What follows is a table of 15 crystals of space group R3 that contain oxygen. For each, the band gap and maximum atomic spin moment come from calculations with r2SCAN+rVV10, carried out in VASP 6.6.1. The atomic positions and cell shapes come from an earlier relaxation with PBEsol, a different method from the one used for the values themselves.

```
crystal     band gap (eV)  max. spin moment of an atom (μB)
FeRuBi2O6            0.00                              3.92
VIn3O6               0.00                              1.81
CdCuSn2O6            0.00                              0.67
Hf2CdCuO6            0.00                              0.68
LaScRuBiO6           0.00                              0.80
TiIn3O6              0.00                              0.49
HfCdCuSnO6           0.00                              0.67
Mn3SeO6              0.81                              4.46
Mn3WO6               1.19                              4.37
AlFe3O6              1.36                              4.02
BaFe2SnO6            1.38                              3.96
InFe3O6              1.42                              4.04
Ga3FeO6              1.65                              4.12
ScFeBi2O6            1.84                              4.09
LaFeBi2O6            1.89                              4.08
```

As a rule of thumb, the maximum atomic spin moment follows the band gap here. A crystal whose band gap is larger mostly has a maximum atomic spin moment that is larger. Compare InFe3O6 and Mn3SeO6: the band gap is larger for InFe3O6 (1.42 eV, against 0.81 eV), while the maximum atomic spin moment is smaller (4.04 μB, against 4.46 μB). The tendency does not hold for LaFeBi2O6 and Mn3WO6 either. Here LaFeBi2O6 is the crystal with the larger band gap, 1.89 eV as opposed to 1.19 eV, while its maximum atomic spin moment (4.08 μB) is smaller than that of Mn3WO6 (4.37 μB). On average, the band gap is 1.36 eV for the 7 crystals that contain iron and 0.25 eV for the remaining ones.